Mean nearest-neighbour distance and density of crystals that contain caesium

PET-OMat-S calculations in UPET 0.3.1 give the mean nearest-neighbour distance and density of the 14 crystals that contain caesium listed here. Mean atomic masses are taken from the formulas, not from the calculations.

```
crystal                     mean atomic mass (u)  mean nearest-neighbour distance (Å)  density (g/cm³)
CsTaO3 (cubic perovskite)                   72.4                               2.2424             8.46
CsHgBr3 (cubic perovskite)                 114.6                               3.0791             5.18
Cs2MnPtI6 (P-3m1)                          127.7                               3.1112             5.13
CsGeI3 (P4/mbm)                            117.2                               3.2167             4.49
Cs2SnPbBr6 (P4/mmm)                        107.1                               3.2074             4.21
Cs2CaZnBr6 (Fm-3m)                          85.1                               2.9426             4.10
CsCuCl2 (Cmcm)                              66.8                               2.5864             3.95
Cs9K3In2As6 (Pm)                            99.6                               3.2092             3.95
Cs2TaCl6 (Fm-3m)                            73.3                               2.7256             3.64
Cs3RbCl4 (I4/mmm)                           78.2                               3.5926             3.60
CsCuCl3 (P6_3/mmc)                          60.6                               2.6999             3.60
CsLiPb2Cl6 (P4/mmm)                         76.7                               3.0534             3.46
Cs3HBr2 (P-6m2)                             93.3                               3.5398             3.41
CsGeCl3 (R3m)                               62.4                               2.7016             3.04
```

At 3.5926 Å, the mean nearest-neighbour distance of Cs3RbCl4 is the largest in the table. At 2.2424 Å, that of CsTaO3 is the smallest. Mean atomic mass and mean nearest-neighbour distance tend to rise together, with a higher mean atomic mass mostly paired with a larger mean nearest-neighbour distance. One exception is CsHgBr3. Its mean atomic mass is higher than that of Cs3RbCl4, 114.6 u against 78.2 u, but its mean nearest-neighbour distance is smaller, 3.0791 Å against 3.5926 Å. Likewise, Cs2MnPtI6 combines a higher mean atomic mass than Cs3HBr2 (127.7 u against 93.3 u) with a smaller mean nearest-neighbour distance (3.1112 Å against 3.5398 Å).